Calculated maximum atomic spin moments for crystals of the CsCl type

Take 6 crystals of the CsCl type. Their maximum atomic spin moments were worked out with WC in GPAW 26.7.0, and that is what the table shows. The geometries used here come from an earlier relaxation with PBEsol. The mean atomic mass isn't a result of the calculations. It follows directly from the formula.

| crystal | max. spin moment of an atom (μB) | mean atomic mass (u) |
|---|---|---|
| MnZn | 2.7 | 60 |
| MnCo | 2.7 | 57 |
| ZrV | 1.3 | 71 |
| CoRh | 2.0 | 81 |
| FeNi | 2.7 | 57 |
| MnNi | 3.3 | 57 |

If you run down the column, MnNi has the largest maximum atomic spin moment at 3.3 μB, and ZrV has the smallest at 1.3 μB. Looking across the table, a higher mean atomic mass tends to come with a smaller maximum atomic spin moment. Compare CoRh with ZrV. The mean atomic mass is higher for CoRh (81 u against 71 u), but the maximum atomic spin moment of CoRh is larger (2.0 μB against 1.3 μB).